Results for films with (100) faces that contain arsenic: ionisation energy, minimum direct gap and surface energy

Calculated ionisation energy, minimum direct gap and surface energy for 7 films with (100) faces that contain arsenic are given in the table. The calculations used PBE as implemented in GPAW 26.7.0.

```json
[
  {"crystal": "Al3Ga2As5(100)", "crystal structure": "Imm2", "film": "4.1 Å", "ionisation energy (eV)": 5.5, "minimum direct gap (eV)": 1.84, "surface energy (J/m²)": 0.53},
  {"crystal": "Al2AsP(100)", "crystal structure": "P-4m2", "film": "17.9 Å", "ionisation energy (eV)": 5.4, "minimum direct gap (eV)": 1.38, "surface energy (J/m²)": 0.80},
  {"crystal": "GaAlAs2(100)", "crystal structure": "P-4m2", "film": "6.1 Å", "ionisation energy (eV)": 5.2, "minimum direct gap (eV)": 0.74, "surface energy (J/m²)": 0.68},
  {"crystal": "Al3SbAs2(100)", "crystal structure": "I-4m2", "film": "4.2 Å", "ionisation energy (eV)": 5.1, "minimum direct gap (eV)": 1.48, "surface energy (J/m²)": 0.51},
  {"crystal": "GaIn2As2P(100)", "crystal structure": "Imm2", "film": "6.3 Å", "ionisation energy (eV)": 4.9, "minimum direct gap (eV)": 0.98, "surface energy (J/m²)": 0.57},
  {"crystal": "AlIn2SbAs2(100)", "crystal structure": "Imm2", "film": "6.5 Å", "ionisation energy (eV)": 4.9, "minimum direct gap (eV)": 0.72, "surface energy (J/m²)": 0.49},
  {"crystal": "Al3As2N(100)", "crystal structure": "I-4m2", "film": "7.5 Å", "ionisation energy (eV)": 4.7, "minimum direct gap (eV)": 0.47, "surface energy (J/m²)": 0.59}
]
```

The minimum direct gap and the ionisation energy broadly rise together. Crystals with a larger minimum direct gap mostly also have a higher ionisation energy. One departure from the trend: Al3SbAs2(100) has a larger minimum direct gap than Al2AsP(100) (1.48 eV versus 1.38 eV), while its ionisation energy is lower (5.1 eV versus 5.4 eV).